We calculate maximum atomic spin moment and maximum gap near the Fermi level for 11 aluminium vacancies with PBE, running GPAW, and list the results below. Before these calculations, another method, PBEsol, relaxes the crystal structures.

```
crystal   crystal structure                                                                 defect  max. spin moment of an atom (μB)  max. gap near the Fermi level (eV)
Al4SbAs3               P3m1                             Al vacancy (site 1 of 4), cell of 31 atoms                              0.16                                 0.7
Al5GaP6                P3m1                             Al vacancy (site 3 of 5), cell of 35 atoms                              0.19                                 1.2
GaAlP2                 P3m1                                           Al vacancy, cell of 35 atoms                              0.16                                 1.4
AlGa2N3               I-4m2                                           Al vacancy, cell of 29 atoms                              0.22                                 1.9
GaAlN2                 C222  Al vacancy, −1.5% biaxial strain in the (110) plane, cell of 31 atoms                              0.23                                 2.2
Al2GaN3                  Cm                             Al vacancy (site 4 of 4), cell of 35 atoms                              0.23                                 2.5
GaAl3N4               P-43m                                           Al vacancy, cell of 31 atoms                              0.22                                 2.5
AlGaO3                  R-3                                           Al vacancy, cell of 39 atoms                              0.25                                 3.8
Al3GaO6                  R3                             Al vacancy (site 2 of 3), cell of 39 atoms                              0.25                                 4.5
ScAl3O6                  R3                             Al vacancy (site 3 of 3), cell of 39 atoms                              0.27                                 4.7
Al2O3                  C2/m                             Al vacancy (6-fold site), cell of 29 atoms                              0.31                                 4.8
```

We see a general tendency for a larger maximum gap near the Fermi level to go with a larger maximum atomic spin moment. Compare the Al vacancy in GaAl3N4 with the Al vacancy in GaAlN2: the maximum gap near the Fermi level of the Al vacancy in GaAl3N4 is larger (2.5 eV against 2.2 eV), and still its maximum atomic spin moment is smaller, at 0.22 μB against 0.23 μB.